**Computed elastic constant C44, transverse speed of sound, mean nearest-neighbour distance and elastic constant C11 across crystals that contain sulfur**

The table lists elastic constant C44, transverse speed of sound, mean nearest-neighbour distance and elastic constant C11 for 7 crystals that contain sulfur, calculated with SevenNet-l3i5 in SevenNet 0.13.0.

```json
[
  {"crystal": "Al2Cu3S6", "structure": "R3", "C44 (GPa)": 15, "transverse speed of sound (km/s)": 2.29, "mean nearest-neighbour distance (Å)": 2.2501, "C11 (GPa)": 66},
  {"crystal": "GaCuS2", "structure": "P3m1", "C44 (GPa)": 21, "transverse speed of sound (km/s)": 2.45, "mean nearest-neighbour distance (Å)": 2.2557, "C11 (GPa)": 104},
  {"crystal": "Zn5Hg2TeS6", "structure": "R3m", "C44 (GPa)": 16, "transverse speed of sound (km/s)": 1.85, "mean nearest-neighbour distance (Å)": 2.4220, "C11 (GPa)": 83},
  {"crystal": "Zn2CdHgS4", "structure": "P3m1", "C44 (GPa)": 16, "transverse speed of sound (km/s)": 1.92, "mean nearest-neighbour distance (Å)": 2.4371, "C11 (GPa)": 81},
  {"crystal": "SnS2", "structure": "Fd-3m", "C44 (GPa)": 27, "transverse speed of sound (km/s)": 2.21, "mean nearest-neighbour distance (Å)": 2.6007, "C11 (GPa)": 53},
  {"crystal": "Y4SbAsS3", "structure": "P-6m2", "C44 (GPa)": 27, "transverse speed of sound (km/s)": 2.03, "mean nearest-neighbour distance (Å)": 2.8141, "C11 (GPa)": 81},
  {"crystal": "Y4Sb2S3", "structure": "P-6m2", "C44 (GPa)": 31, "transverse speed of sound (km/s)": 1.88, "mean nearest-neighbour distance (Å)": 2.8363, "C11 (GPa)": 69}
]
```

As a rule, where the mean nearest-neighbour distance is larger, the elastic constant C44 is higher too. Exceptions exist, among them Zn2CdHgS4 and GaCuS2. The mean nearest-neighbour distance of Zn2CdHgS4 is larger (2.4371 Å versus 2.2557 Å), while its elastic constant C44 is lower (16 GPa versus 21 GPa). At the top in elastic constant C44 stands Y4Sb2S3 with 31 GPa, at the bottom Al2Cu3S6 with 15 GPa.